Calculated maximum zone-centre phonon frequency without LO shift, minimum optical phonon frequency and elastic constant C13 of crystals of space group P3m1

The table below lists the maximum zone-centre phonon frequency without LO shift, minimum optical phonon frequency and elastic constant C13 of 14 crystals of space group P3m1, all calculated with PET-MAD-S 1.6 in UPET 0.3.1.

| crystal | max. phonon at Γ, no LO shift (cm⁻¹) | min. optical phonon at Γ (cm⁻¹) | C13 (GPa) |
|---|---|---|---|
| ZrNbN2 | 527.2 | 84 | 186.2 |
| NbW3CN3 | 651.3 | 68 | 181.4 |
| TiMoCN | 686.1 | 183 | 134.2 |
| ScAl2GaN4 | 804.5 | 97 | 111.6 |
| Y3Al2InN6 | 809.5 | 52 | 111.4 |
| HfNbSi | 407.8 | 139 | 111.1 |
| Ti2GeSnC2 | 702.2 | 64 | 88.8 |
| Zr2Ta | 185.1 | 24 | 73.6 |
| MgPb2SeS2 | 280.3 | 44 | 43.9 |
| Ga2InSbP2 | 348.4 | 40 | 36.1 |
| Cd6TeSe3S2 | 283.2 | 22 | 35.7 |
| GaIn5SbP5 | 348.9 | 29 | 34.7 |
| Mg2Zn3BeTe6 | 452.7 | 23 | 24.5 |
| AlBAsN | 1131.0 | 27 | 17.1 |

As a rule, though not without exceptions, the crystals whose elastic constant C13 is higher are also those whose minimum optical phonon frequency is higher. You can see an exception in NbW3CN3 and HfNbSi: NbW3CN3 has the higher elastic constant C13 of the two, 181.4 GPa compared with 111.1 GPa, and still its minimum optical phonon frequency (68 cm⁻¹) is lower than that of HfNbSi (139 cm⁻¹). The 3 crystals that contain carbon have a mean minimum optical phonon frequency of 105 cm⁻¹, while the others average 53 cm⁻¹. Of all the crystals here, TiMoCN has the highest minimum optical phonon frequency (183 cm⁻¹), while Cd6TeSe3S2 has the lowest (22 cm⁻¹). These results do not establish that every crystal listed can be made, and some of them exist only on paper.